The maximum shift of a host atom and outward shift of the neighbours of magnesium vacancies in crystals that contain oxygen from calculation

For 14 magnesium vacancies in crystals that contain oxygen, the maximum shift of a host atom and outward shift of the neighbours were computed at the r2SCAN level with the unnamed code. The values are given in the table.

| crystal | crystal structure | defect | max. shift of a host atom (Å) | mean outward shift of neighbours (Å) |
|---|---|---|---|---|
| Sr2MgWO6 | I4/m | Mg vacancy, cell of 39 atoms | 0.1 | 0.06 |
| Mg6NiO8 | Fm-3m | Mg vacancy, cell of 29 atoms | 0.1 | 0.08 |
| Mg2ZnO3 | P-3m1 | Mg vacancy (site 1 of 3), cell of 47 atoms | 0.1 | 0.11 |
| MgCdSiSnO6 | R3 | Mg vacancy, cell of 69 atoms | 0.2 | 0.12 |
| Mg3Zn2O5 | R-3m | Mg vacancy (site 2 of 2), cell of 39 atoms | 0.2 | 0.13 |
| Mg4ZnCdO6 | Pm | Mg vacancy (site 2 of 4), cell of 23 atoms | 0.2 | 0.14 |
| Mg14Ge5O24 | Pbam | Mg vacancy (site 6 of 6), cell of 85 atoms | 0.3 | 0.14 |
| Mg2VO3 | Immm | Mg vacancy, cell of 47 atoms | 0.2 | 0.14 |
| MgGaInO4 | R3m | Mg vacancy, cell of 27 atoms | 0.2 | 0.15 |
| Mg7ZnO8 | Cmmm | Mg vacancy (site 3 of 4), cell of 63 atoms | 0.2 | 0.16 |
| Mg5ZnO6 | Cm | Mg vacancy (site 4 of 5), cell of 35 atoms | 0.2 | 0.18 |
| MgZnO2 | P-4m2 | Mg vacancy, cell of 63 atoms | 0.2 | 0.21 |
| Mg2BiO4 | spinel | Mg vacancy, cell of 27 atoms | 0.3 | 0.22 |
| Mg2ZnCdO4 | Cm | Mg vacancy (site 2 of 2), cell of 31 atoms | 0.7 | 0.41 |

The outward shift of the neighbours ranged from 0.06 Å for the Mg vacancy in Sr2MgWO6 to 0.41 Å for the Mg vacancy in Mg2ZnCdO4. Crystals with a larger outward shift of the neighbours mostly showed a larger maximum shift of a host atom as well. The comparison of the Mg vacancy in MgZnO2 with the Mg vacancy in Mg14Ge5O24 ran counter to this: an outward shift of the neighbours of 0.21 Å against 0.14 Å came with a maximum shift of a host atom of 0.2 Å against 0.3 Å, so the maximum shift of a host atom of the Mg vacancy in MgZnO2 was smaller.